## A comparison of ionisation energy and maximum atomic spin moment in single layers

This table reports calculated ionisation energy and maximum atomic spin moment for 6 single layers. All values come from MS2 calculations performed in GPAW 26.7.0. The geometries were taken from an earlier relaxation with r2SCAN.

| crystal | ionisation energy (eV) | max. spin moment of an atom (μB) |
|---|---|---|
| ZnCoBr4 | 6.644 | 2.51 |
| CrSBr | 6.525 | 2.75 |
| CoBr2 | 6.494 | 2.51 |
| VSeS | 6.040 | 1.02 |
| CoI2 | 5.820 | 2.44 |
| NiH2O2 | 2.615 | 1.71 |

Crystals with a larger maximum atomic spin moment tend to have a higher ionisation energy as well, although the trend is not without exceptions. An exception is CrSBr. Its maximum atomic spin moment (2.75 μB) is larger than that of ZnCoBr4 (2.51 μB), yet its ionisation energy, 6.525 eV, is lower than the 6.644 eV of ZnCoBr4.

Crystals that contain bromine, 3 in number, show a mean ionisation energy of 6.554 eV, while the others show 4.825 eV. With an ionisation energy of 6.644 eV, ZnCoBr4 stands at the top of the set. NiH2O2 stands at the bottom, with 2.615 eV.